## Formation energy, volume per atom and density of states near the Fermi level calculated for crystals that contain hafnium

The following table gives the formation energy, volume per atom and density of states near the Fermi level of 11 crystals that contain hafnium, as calculated in VASP with PBEsol.

```
crystal	structure	formation energy (eV/atom)	volume per atom (Å³)	DOS within 0.2 eV of the Fermi level (states/eV per atom)
HfTi	CsCl type	0.1294	18.8	2.1
Hf3Sn	Fm-3m	-0.0828	20.7	1.6
HfWSi4	Cmmm	-0.4143	14.5	0.3
ZrHfGa6	I4mm	-0.4998	16.6	0.2
HfTaWN3	Imm2	-1.0323	10.7	0.4
Zr2Hf2C3N	R-3m	-1.2601	12.3	0.2
Hf2V3N5	R-3m	-1.4416	9.6	0.7
Hf2CS	P6_3/mmc	-1.4666	14.4	0.2
HfTaN2	P4/mmm	-1.5221	10.9	0.4
BaHfCuO4	I4mm	-2.3788	13.1	0.1
HfTaO4	P-4m2	-3.0188	10.5	0.7
```

The formation energy and the volume per atom mostly move in the same direction. A crystal with a higher formation energy usually also has a larger volume per atom. Comparing HfTaWN3 with Hf2CS shows an exception. The formation energy of HfTaWN3 is higher (−1.0323 eV/atom against −1.4666 eV/atom), while its volume per atom is smaller (10.7 Å³ against 14.4 Å³). The volume per atom ranges from 9.6 Å³ for Hf2V3N5 to 20.7 Å³ for Hf3Sn. Two crystals with nearly equal formation energy are Hf2V3N5 (−1.4416 eV/atom) and Hf2CS (−1.4666 eV/atom). Their volume per atom still differs clearly: 9.6 Å³ for Hf2V3N5, 14.4 Å³ for Hf2CS.